**Volume per atom and density of elemental crystals**

All values in the following table come from BLYP+D4 calculations in VASP 6.6.1 and give the volume per atom and density of 8 elemental crystals.

```
crystal  structure  volume per atom (Å³)  density (g/cm³)
I           I4/mmm                  38.6             5.46
Sn         diamond                  36.3             5.43
Sb             hcp                  27.4             7.37
Ge         diamond                  23.7             5.09
Hf             bcc                  22.3            13.30
Si         diamond                  20.0             2.33
Nb             fcc                  18.8             8.21
Si        I4_1/amd                  15.3             3.05
```

No clear trend links the density to the volume per atom in the data shown here. To get the density, we divide the mean atomic mass by the volume per atom. If the mass is given in u and the volume in Å³, a factor of 1.6605 converts the result to g/cm³. Of all the crystals in the table, I has the largest volume per atom at 38.6 Å³, while Si (I4_1/amd) has the smallest at 15.3 Å³.